What you see in the table are the change in volume per atom and maximum gap near the Fermi level of 17 point defects in crystals that contain chlorine, calculated with PBEsol using VASP.

| crystal | crystal structure | defect | change in volume (%) | max. gap near the Fermi level (eV) |
|---|---|---|---|---|
| K2NaCl3 | P-3m1 | Rb-doped, cell of 24 atoms | 1.34 | 4.9 |
| CsCl | rock salt | K-doped, cell of 32 atoms | -1.48 | 4.8 |
| RbK2Cl3 | Immm | 25% Ba | 7.25 | 4.7 |
| NaClO3 | P2_1/m | Br-doped, cell of 30 atoms | 1.52 | 4.4 |
| KCl | CsCl type | O-doped, cell of 32 atoms | -1.69 | 3.8 |
| K2BrCl | R-3m | S-doped, cell of 28 atoms | 0.55 | 3.3 |
| PbCl2 | Pnma | Sn-doped, cell of 24 atoms | -0.15 | 3.3 |
| Cs2YAgCl6 | Fm-3m | Te-doped, cell of 30 atoms | 2.14 | 2.3 |
| K2PdCl4 | P4/mmm | Sr-doped, +0.75% biaxial strain in the (001) plane, cell of 28 atoms | -1.68 | 1.8 |
| K2PtCl6 | Fm-3m | Sr-doped, cell of 36 atoms | -2.64 | 1.6 |
| Cs2InAgCl6 | Fm-3m | Ge-doped, cell of 40 atoms | -1.26 | 1.1 |
| Mg2AsCl | P3m1 | Se-doped, −1.2% biaxial strain in the (0001) plane, cell of 36 atoms | 1.06 | 1.1 |
| LaTeCl | P4/nmm | 25% Ba | 3.36 | 0.7 |
| AgCl | R-3m | 6.25% Cd, +2.4% biaxial strain in the (111) plane | 1.32 | 0.5 |
| NaCoCl3 | Cmcm | Pb-doped, cell of 30 atoms | 1.30 | 0.5 |
| BaNaSrClO6 | F-43m | Mg-doped, cell of 40 atoms | -0.60 | 0.4 |
| Li4NCl | C2/m | Pb-doped, −1.5% biaxial strain in the (10-10) plane, cell of 24 atoms | 31.61 | 0.3 |

If you look for a relation between the change in volume per atom and the maximum gap near the Fermi level here, you won't find a clear one. The 6 crystals that contain potassium have a mean maximum gap near the Fermi level of 3.4 eV. For the rest, the mean is 1.8 eV.